Calculated distance to the site's neighbours, maximum gap near the Fermi level and change in volume per atom of point defects in crystals that contain oxygen

For each of the 9 point defects in crystals that contain oxygen below, the distance to the site's neighbours, maximum gap near the Fermi level and change in volume per atom were calculated with WC, using Quantum ESPRESSO 7.5.

<table>
<tr><th>crystal</th><th>crystal structure</th><th>defect</th><th>mean distance to neighbours (Å)</th><th>max. gap near the Fermi level (eV)</th><th>change in volume (%)</th></tr>
<tr><td>SiO2</td><td>P4_12_12</td><td>25% Fe</td><td>1.7730</td><td>2.221</td><td>0.31</td></tr>
<tr><td>BaSrTi2O6</td><td>Amm2</td><td>16.7% F</td><td>2.1254</td><td>2.159</td><td>2.01</td></tr>
<tr><td>LiNbO3</td><td>R3c</td><td>25% Cu</td><td>2.3887</td><td>1.260</td><td>1.07</td></tr>
<tr><td>MgAlGaO4</td><td>R3m</td><td>25% N</td><td>2.0387</td><td>1.156</td><td>3.36</td></tr>
<tr><td>BaZrO3</td><td>cubic perovskite</td><td>16.7% P</td><td>2.6017</td><td>0.818</td><td>11.30</td></tr>
<tr><td>KLaTi2O6</td><td>P4/mmm</td><td>16.7% N</td><td>2.0174</td><td>0.806</td><td>1.76</td></tr>
<tr><td>Ba2PbO4</td><td>I4/mmm</td><td>25% Cl</td><td>2.6057</td><td>0.502</td><td>29.45</td></tr>
<tr><td>SrTiO3</td><td>cubic perovskite</td><td>Ni-doped, cell of 40 atoms</td><td>1.8966</td><td>0.466</td><td>-1.52</td></tr>
<tr><td>GaInO3</td><td>P6_3/mmc</td><td>25% Ge</td><td>1.9500</td><td>0.444</td><td>1.66</td></tr>
</table>

Where the change in volume per atom is larger, the distance to the site's neighbours is usually larger too, although the relation is not strict. The tendency does not hold for MgAlGaO4 with 25% N and LiNbO3 with 25% Cu. Although MgAlGaO4 with 25% N has a larger change in volume per atom (3.36 %, against 1.07 % for LiNbO3 with 25% Cu), its distance to the site's neighbours of 2.0387 Å is smaller than the 2.3887 Å of LiNbO3 with 25% Cu. Crystals that contain barium, of which there are 3, have a mean change in volume per atom of 14.25 %. The rest average 1.11 %. The change in volume per atom ranges from -1.52 % for Ni-doped SrTiO3 to 29.45 % for Ba2PbO4 with 25% Cl.